For each of 9 crystals of four elements, the formation energy, density of states near the Fermi level and volume per atom given in the table were obtained from r2SCAN calculations carried out with the unnamed code.

```
crystal,formation energy (eV/atom),DOS within 0.2 eV of the Fermi level (states/eV per atom),volume per atom (Å³)
HfTi2CN2 (Imm2),-1.6566,0.36,10.5
TiWBC (R3m),-0.5198,0.35,10.6
CoPtSiGe (P2_1/m),-0.4611,0.18,13.9
TiTaAlC (P-3m1),-0.7329,0.26,14.1
PdIr3Si2Ge2 (Pm),-0.5502,0.25,15.1
YNbInC (P6_3mc),-0.5540,0.34,18.6
AlGaAsP3 (P3m1),-0.1994,0.17,21.0
Ca6AuSiN2 (Fm-3m),-0.8197,0.57,22.1
ZnPbSeS (P4/mmm),-0.4033,0.17,23.4
```

An inverse relation between density of states near the Fermi level and formation energy is apparent. Crystals whose density of states near the Fermi level is higher generally have a lower formation energy, though not in every case. An exception is TiWBC. Its density of states near the Fermi level (0.35 states/eV per atom) is higher than that of TiTaAlC (0.26 states/eV per atom), yet its formation energy, −0.5198 eV/atom, is higher than the −0.7329 eV/atom of TiTaAlC. With a formation energy of −0.1994 eV/atom, AlGaAsP3 stands at the top of the set. HfTi2CN2 stands at the bottom, with −1.6566 eV/atom.

Whether all of these crystals can actually be made is not shown by calculations of this kind, and some of them exist only on paper.